Crystals of space group I-42m: lattice parameter a and Debye temperature

The table lists the lattice parameter a and Debye temperature of 7 crystals of space group I-42m, calculated with Stillinger-Weber in LAMMPS.

| crystal | a (Å) | elastic Debye temperature (K) |
|---|---|---|
| Zn4TeSeS2 | 5.677 | 315 |
| Zn4TeSe2S | 5.732 | 297 |
| Cd4TeSeS2 | 6.035 | 264 |
| Zn4Te3Se | 5.993 | 239 |
| Hg4TeS3 | 6.004 | 181 |
| ZnCdHg2Te4 | 6.364 | 164 |
| Hg4Te3Se | 6.367 | 144 |

In most cases, a crystal with a higher Debye temperature has a smaller lattice parameter a. Cd4TeSeS2 has a higher Debye temperature than Zn4Te3Se (264 K against 239 K). Its lattice parameter a, at 6.035 Å, is nevertheless larger than the 5.993 Å of Zn4Te3Se. The 3 crystals that contain mercury have a mean lattice parameter a of 6.245 Å. The others average 5.859 Å.